Each row of the table belongs to one of 8 crystals that contain oxygen and gives Debye temperature, formation energy, longitudinal speed of sound and elastic constant C44, calculated with MACE-MPA-0+D3(BJ) in MACE.

```
crystal	structure	elastic Debye temperature (K)	formation energy (eV/atom)	longitudinal speed of sound (km/s)	C44 (GPa)
CdO	wurtzite	206.6	-1.15	4.27	18
Sr2InSbO6	P4/mmm	457.4	-2.32	5.95	43
Sr3HfSnO7	I4mm	473.5	-3.05	6.14	67
LuAlGa2O6	R3	529.2	-2.80	6.51	81
Ce2TiO6	P-3m1	475.1	-3.39	6.67	113
LuAl2GaO6	R3	588.0	-3.08	7.05	94
MgSc4ZnO8	F-43m	622.9	-3.31	8.07	88
SrTiO3	cubic perovskite	681.5	-3.39	8.08	113
```

On the whole, the crystals with a higher formation energy are those with a lower elastic constant C44, with some exceptions. Against the trend, the elastic constant C44 of LuAlGa2O6 (81 GPa) is higher than that of Sr3HfSnO7 (67 GPa), even though the formation energy of LuAlGa2O6 is higher, -2.80 eV/atom against -3.05 eV/atom.